Crystals of space group Fm-3m: bulk modulus, formation energy, density and mean nearest-neighbour distance

The table lists the bulk modulus, formation energy, density and mean nearest-neighbour distance of 7 crystals of space group Fm-3m, calculated with PBE in VASP.

| crystal | bulk modulus (GPa) | formation energy (eV/atom) | density (g/cm³) | mean nearest-neighbour distance (Å) |
|---|---|---|---|---|
| Na6CdCl8 | 20.1 | −1.699 | 2.398 | 2.77 |
| Li3Ge | 32.9 | −0.335 | 2.554 | 2.70 |
| Mg7Hf | 45.3 | 0.092 | 3.215 | 3.17 |
| Cs2LiLaCl6 | 18.2 | −2.182 | 3.255 | 2.89 |
| Rb2CaZnBr6 | 23.5 | −1.629 | 3.735 | 2.92 |
| Ba2ZnSeO6 | 115.2 | −1.698 | 6.438 | 2.10 |
| NbV3 | 176.8 | 0.046 | 6.958 | 2.67 |

Mg7Hf shows the highest formation energy, 0.092 eV/atom. At the other end, Cs2LiLaCl6 has the lowest formation energy, −2.182 eV/atom. A higher bulk modulus generally goes with a higher formation energy, although not in every case. Ba2ZnSeO6 and Li3Ge run against this tendency. Ba2ZnSeO6 has the higher bulk modulus of the two (115.2 GPa against 32.9 GPa), yet its formation energy is lower (−1.698 eV/atom against −0.335 eV/atom).

Volumes obtained with PBE are usually slightly larger than measured volumes. As a result, the densities are slightly too low.